### Crystals of space group I4mm: calculated density of states near the Fermi level, maximum atomic spin moment and degree of spin polarisation near the Fermi level

The density of states near the Fermi level, maximum atomic spin moment and degree of spin polarisation near the Fermi level given below for 9 crystals of space group I4mm come from calculations with PBEsol in Quantum ESPRESSO. The crystal structures had been relaxed beforehand with PBE. The mean atomic mass needs no calculation, as it follows from the formula alone.

| crystal | DOS within 0.2 eV of the Fermi level (states/eV per atom) | mean atomic mass (u) | max. spin moment of an atom (μB) | degree of spin polarisation (%) |
|---|---|---|---|---|
| KLaMoO4 | 0.34 | 48 | 0.650 | 26.1 |
| CoCuPt | 0.92 | 106 | 1.923 | 62.1 |
| CoNiCu | 0.92 | 60 | 1.761 | 61.4 |
| CoPdPt | 0.96 | 120 | 2.103 | 63.1 |
| Fe2Co2Ni3 | 1.00 | 58 | 2.603 | 66.2 |
| Fe2Co2Au3 | 1.01 | 117 | 2.870 | 69.1 |
| CoNiPd | 1.10 | 75 | 1.954 | 68.0 |
| CoNiPt | 1.15 | 104 | 1.955 | 67.3 |
| FeNi3Pt | 1.32 | 85 | 2.789 | 68.7 |

Across the table, the maximum atomic spin moment ranges from 0.650 μB for KLaMoO4 to 2.870 μB for Fe2Co2Au3. The degree of spin polarisation near the Fermi level tends to follow the maximum atomic spin moment, being higher for most crystals whose maximum atomic spin moment is larger. CoPdPt and CoNiPd run against this tendency. Although the maximum atomic spin moment of CoPdPt is larger, 2.103 μB as against 1.954 μB, its degree of spin polarisation near the Fermi level (63.1 %) is lower than that of CoNiPd (68.0 %).